Poisson's ratio, minimum optical phonon frequency and longitudinal speed of sound for a set of crystals that contain lithium

For each of 15 crystals that contain lithium, the table lists the Poisson's ratio, minimum optical phonon frequency and longitudinal speed of sound. These are computed values, obtained with MACE-MPA-0 as implemented in MACE.

| crystal | structure | Poisson's ratio | min. optical phonon at Γ (cm⁻¹) | longitudinal speed of sound (km/s) |
|---|---|---|---|---|
| LiGaC | P6_3/mmc | 0.3716 | -88 | 5.2 |
| Li4CdRh2Pb | R3m | 0.3574 | 48 | 3.5 |
| SrLiSn | P6_3/mmc | 0.1804 | 34 | 3.4 |
| Li2Se | antifluorite | 0.1987 | 274 | 5.1 |
| Li4ZnGaAg2 | R3m | 0.2946 | 63 | 3.8 |
| SrLiIn3P4 | P-43m | 0.3804 | 51 | 4.3 |
| Li2TiWO6 | R3 | 0.2516 | 142 | 5.9 |
| Li6BiAs | P4/mmm | 0.1717 | 33 | 4.0 |
| CsLiTaNbO6 | R3m | 0.3697 | 114 | 4.5 |
| Li6ZnCd | R-3m | 0.2769 | 58 | 3.5 |
| Li2SnN2 | P-3m1 | 0.2201 | 212 | 6.1 |
| Li6ZnCl8 | Fm-3m | 0.2675 | 91 | 4.9 |
| LiGaSe2 | I-42d | 0.2643 | 69 | 3.7 |
| LiLa2ZnTl2 | P-6m2 | 0.2418 | -48 | 2.9 |
| LiCrAsCl | P3m1 | 0.3026 | 87 | 4.1 |

No crystal in the table exceeds the Poisson's ratio of SrLiIn3P4, which is 0.3804, and none falls below that of Li6BiAs, which is 0.1717. We see no clear connection between the Poisson's ratio and the minimum optical phonon frequency of these crystals. LiGaC and CsLiTaNbO6 have nearly the same Poisson's ratio (0.3716 and 0.3697) but clearly different minimum optical phonon frequency (-88 cm⁻¹ and 114 cm⁻¹).

Read the phonon frequencies in the table with care. A negative value denotes an imaginary frequency, and this tells us that the structure is not stable in this form. Calculations of this kind do not show whether all of these crystals can be made, and some of them exist only on paper.